# Calculated maximum atomic spin moment, mean nearest-neighbour distance and surface energy for films that contain nickel

The table lists the maximum atomic spin moment, mean nearest-neighbour distance and surface energy of 10 films that contain nickel, all calculated with PBE in VASP 6.6.1.

| crystal | crystal structure | film | max. spin moment of an atom (μB) | mean nearest-neighbour distance (Å) | surface energy (J/m²) |
|---|---|---|---|---|---|
| FeNi(11-20) | R-3m | 3.8 Å | 2.9 | 2.3765 | 2.16 |
| Ni2Cu(11-20) | CdI2 type | 5.0 Å | 0.6 | 2.4256 | 2.06 |
| Fe4Ni(100) | C2/m | 17.5 Å | 2.8 | 2.4331 | 2.65 |
| FeCoNi(001) | P2/m | 18.4 Å | 2.8 | 2.4797 | 2.04 |
| Fe3Ni2Pt(100) | Cmmm | 7.3 Å | 3.0 | 2.4841 | 2.26 |
| MnNi(110) | P4/mmm | 10.2 Å | 3.8 | 2.4858 | 1.74 |
| NiPd(11-20) | R-3m | 8.1 Å | 0.9 | 2.5220 | 1.67 |
| Ni4Pt3(100) | C2/m | 10.7 Å | 0.8 | 2.5228 | 2.02 |
| NiPt(11-20) | R-3m | 9.5 Å | 0.9 | 2.5627 | 1.98 |
| NiAg2Pd(110) | Pmmm | 9.1 Å | 0.6 | 2.6442 | 0.98 |

The mean nearest-neighbour distance ranges from 2.3765 Å for FeNi(11-20) up to 2.6442 Å for NiAg2Pd(110). Crystals with a higher surface energy tend to have a smaller mean nearest-neighbour distance.

Not every pair fits, however. Compared with FeNi(11-20), Fe4Ni(100) has the higher surface energy, 2.65 J/m² against 2.16 J/m², and still its mean nearest-neighbour distance of 2.4331 Å is larger than the 2.3765 Å of FeNi(11-20). The comparison of Fe3Ni2Pt(100) and Ni2Cu(11-20) gives one more exception, because Fe3Ni2Pt(100) has the higher surface energy (2.26 J/m² against 2.06 J/m²) and still a mean nearest-neighbour distance that is larger, namely 2.4841 Å for Fe3Ni2Pt(100) compared with 2.4256 Å for Ni2Cu(11-20).